This table collects PBE results for the bulk modulus and band gap of 10 crystals of space group Imma. I performed the calculations with the unnamed code.

```
crystal	bulk modulus (GPa)	band gap (eV)
MgGa2O4	170.08	2.5
In2SiGeO7	205.97	1.3
GaInCdO4	136.54	1.1
Cd2AgCCl	68.75	1.0
ScInN2	178.24	0.6
ZrPtS4	36.61	0.5
FeCoSi4	177.25	0.0
TiNbN2	292.94	0.0
ZrHfSi2S2	128.48	0.0
ZnCdGeS4	67.39	0.0
```

Within this table, the bulk modulus and the band gap appear to be unrelated. The mean band gap is 1.6 eV for the 3 crystals that contain oxygen and 0.3 eV for those that do not.